### Mean nearest-neighbour distance, transverse speed of sound and maximum zone-centre phonon frequency without LO shift for crystals of four elements

The data cover 8 crystals of four elements. Their mean nearest-neighbour distance, transverse speed of sound and maximum zone-centre phonon frequency without LO shift were computed in SevenNet at the SevenNet-0 level. The mean atomic mass follows directly from the formula of each crystal.

| crystal | structure | mean atomic mass (u) | mean nearest-neighbour distance (Å) | transverse speed of sound (km/s) | max. phonon at Γ, no LO shift (cm⁻¹) |
|---|---|---|---|---|---|
| ScAl2GaO6 | R3 | 26.46 | 1.913 | 4.602 | 682 |
| ScZn3InO6 | R3m | 41.08 | 2.019 | 2.890 | 627 |
| HfTiNb2O8 | Pm | 45.01 | 2.016 | 3.285 | 656 |
| TaBi2SbO8 | Cm | 70.72 | 2.036 | 2.405 | 853 |
| MnInNiRh | Pmmm | 82.84 | 2.680 | 1.909 | 221 |
| AlIn3Sb2P2 | Cm | 84.61 | 2.581 | 1.855 | 375 |
| AlGaAuSb3 | Imm2 | 109.83 | 2.690 | 1.183 | 292 |
| Mn2Fe2Co3Pt7 | P4mm | 125.99 | 2.643 | 1.817 | 259 |

The mean nearest-neighbour distance ranges from 1.913 Å for ScAl2GaO6 to 2.690 Å for AlGaAuSb3. In most cases, the crystal with the higher transverse speed of sound has the smaller mean nearest-neighbour distance. Some pairs break this pattern. Against the trend, the mean nearest-neighbour distance of MnInNiRh is larger than that of AlIn3Sb2P2, at 2.680 Å against 2.581 Å. This holds although the transverse speed of sound of MnInNiRh is higher, at 1.909 km/s against 1.855 km/s.